We ran LDA calculations in CP2K 2026.2 on 7 crystals of space group P4/nmm, and what you see in the table are the resulting Young's modulus, bulk modulus, Poisson's ratio and volume per atom.

```
crystal	Young's modulus (GPa)	bulk modulus (GPa)	Poisson's ratio	volume per atom (Å³)
ZrTiAl6	218.1	113.84	0.18	15.723
BiClO	91.1	74.36	0.30	18.019
BiIO	56.3	37.71	0.25	23.771
SnO	77.8	46.31	0.22	16.659
Pb2SeS	84.6	60.39	0.27	25.756
BiBrO	74.9	51.18	0.26	20.042
ZrSiS	254.0	149.74	0.22	16.209
```

- For volume per atom, the two ends are Pb2SeS at 25.756 Å³ and ZrTiAl6 at 15.723 Å³.
- There's a tendency here. Where the volume per atom is larger, the Poisson's ratio is usually higher as well.
- Against the trend, BiIO has a larger volume per atom than BiClO, 23.771 Å³ against 18.019 Å³, and a Poisson's ratio that is lower, 0.25 against 0.30.
- Look at BiClO 18.019 Å³, BiBrO 20.042 Å³, BiIO 23.771 Å³. Going down the group, the volume per atom rises every time.